The table lists 6 crystals that contain cadmium together with their densities of states near the Fermi level, calculated with PBE+D3 in VASP 6.6.1. The crystal structures had previously been relaxed with PBEsol. No calculation enters the mean atomic mass, which is given by the formula of each crystal.

```
crystal   structure  DOS within 0.2 eV of the Fermi level (states/eV per atom)  mean atomic mass (u)
InCd         P4/nmm                                                       0.40                113.61
InCd           Pmmn                                                       0.43                113.61
Cd4CuAs3      P-6m2                                                       0.32                 92.24
K2Ga3Cd3        R3m                                                       0.37                 78.07
CdSnO2       P4/nmm                                                       0.19                 65.78
Li2CdAg       F-43m                                                       0.36                 58.54
```

- Crystals with a higher mean atomic mass tend to have a higher density of states near the Fermi level as well.
- A counterexample is provided by Cd4CuAs3 and K2Ga3Cd3. The mean atomic mass is 92.24 u for Cd4CuAs3 and 78.07 u for K2Ga3Cd3, so that of Cd4CuAs3 is higher. The density of states near the Fermi level is 0.32 states/eV per atom for Cd4CuAs3 and 0.37 states/eV per atom for K2Ga3Cd3, so that of Cd4CuAs3 is lower.
- The density of states near the Fermi level ranges from 0.19 states/eV per atom for CdSnO2 to 0.43 states/eV per atom for InCd (Pmmn).